# The work function, density of states at the Fermi level, mean nearest-neighbour distance and surface energy of films with (010) faces

Calculations with PBE in the unnamed code give the work function, density of states at the Fermi level, mean nearest-neighbour distance and surface energy of the 9 films with (010) faces listed in the table below.

\begin{tabular}{lrrrrrr}
\hline
crystal & crystal structure & film & work function (eV) & DOS at the Fermi level (states/eV per atom) & mean nearest-neighbour distance (Å) & surface energy (J/m²) \\
\hline
ZrNb2(010) & Fmmm & 14.8 Å & 4.3 & 1.60 & 2.8241 & 1.7 \\
CaZrSi2(010) & Amm2 & 8.2 Å & 3.6 & 0.84 & 2.6400 & 1.5 \\
TiSi2(010) & Immm & 5.1 Å & 4.3 & 0.85 & 2.5996 & 1.8 \\
Cu5Pt(010) & C2/m & 11.8 Å & 4.5 & 0.35 & 2.5594 & 1.4 \\
Fe3Co2Pt(010) & Cmmm & 5.8 Å & 4.7 & 1.07 & 2.5107 & 2.5 \\
AlNi2As(010) & Pmn2\_1 & 10.8 Å & 4.1 & 0.58 & 2.3627 & 2.0 \\
NiPtSi2(010) & Pmn2\_1 & 10.8 Å & 4.9 & 0.29 & 2.3476 & 1.7 \\
NiPtSiGe(010) & Pmc2\_1 & 6.0 Å & 4.7 & 0.53 & 2.3437 & 1.7 \\
ZrTi2N3(010) & Immm & 8.8 Å & 2.6 & 0.48 & 2.0946 & 1.3 \\
\hline
\end{tabular}

The density of states at the Fermi level spans a range from 0.29 states/eV per atom for NiPtSi2(010) up to 1.60 states/eV per atom for ZrNb2(010). As a broad tendency, the crystals with the larger mean nearest-neighbour distance are also those with the higher density of states at the Fermi level, but the tendency admits exceptions. Compare CaZrSi2(010) with Fe3Co2Pt(010). The mean nearest-neighbour distance is 2.6400 Å for CaZrSi2(010) and 2.5107 Å for Fe3Co2Pt(010), so that of CaZrSi2(010) is larger. Even so, the density of states at the Fermi level of CaZrSi2(010), 0.84 states/eV per atom, is lower than that of Fe3Co2Pt(010), 1.07 states/eV per atom.